For 18 crystals that contain niobium we calculated the density and volume per atom with BLYP, using VASP. The results are collected in the table below. Unlike the other columns, the mean atomic mass needs no calculation, since the formula alone determines it. Expect BLYP volumes to be a little too large and the corresponding densities a little too small.

| crystal | density (g/cm³) | volume per atom (Å³) | mean atomic mass (u) |
|---|---|---|---|
| ZrNbNi2 (Pm) | 7.65 | 16.4 | 75 |
| TiNb2Si2 (P4/mbm) | 5.88 | 16.4 | 58 |
| Nb2AlN (R-3m) | 6.36 | 14.8 | 57 |
| Zr3NbC4 (Cmmm) | 6.62 | 13.0 | 52 |
| NbAl (P4/mmm) | 5.71 | 17.4 | 60 |
| NbO2 (rutile) | 5.61 | 12.3 | 42 |
| Ta5NbN6 (P-6) | 12.43 | 12.0 | 90 |
| NbMo5 (P4/mmm) | 9.43 | 16.8 | 95 |
| Nb2Ru (I4/mmm) | 9.05 | 17.5 | 96 |
| TiNbSi (P-62m) | 5.62 | 16.6 | 56 |
| NbN (NiAs type) | 7.81 | 11.4 | 53 |
| NbSiAs (P4/nmm) | 6.27 | 17.3 | 65 |
| Ta5NbP6 (P-6) | 8.54 | 19.2 | 99 |
| Ta5NbC6 (P-6) | 11.52 | 12.9 | 89 |
| ZrNbIr2 (Amm2) | 12.81 | 18.4 | 142 |
| Nb2AlC (P6_3/mmc) | 6.09 | 15.3 | 56 |
| Ta3Nb2Ru3 (R-3m) | 12.11 | 17.7 | 129 |
| ZrNb3C4 (Cmmm) | 7.17 | 12.1 | 52 |

In most rows, a higher mean atomic mass is paired with a larger volume per atom. Treat this as a tendency, not a rule. Ta5NbN6 and TiNbSi go against this tendency. The mean atomic mass of Ta5NbN6 (90 u) is higher than that of TiNbSi (56 u), yet its volume per atom (12.0 Å³) is smaller than the volume per atom of TiNbSi (16.6 Å³). A second exception is Ta5NbC6, which has a higher mean atomic mass than TiNb2Si2 (89 u against 58 u), yet its volume per atom is smaller than that of TiNb2Si2 (12.9 Å³ against 16.4 Å³). Of the crystals listed, Ta5NbP6 has the largest volume per atom (19.2 Å³) and NbN has the smallest volume per atom (11.4 Å³). For the 3 crystals that contain nitrogen, the mean volume per atom comes to 12.7 Å³. For all others it comes to 16.0 Å³.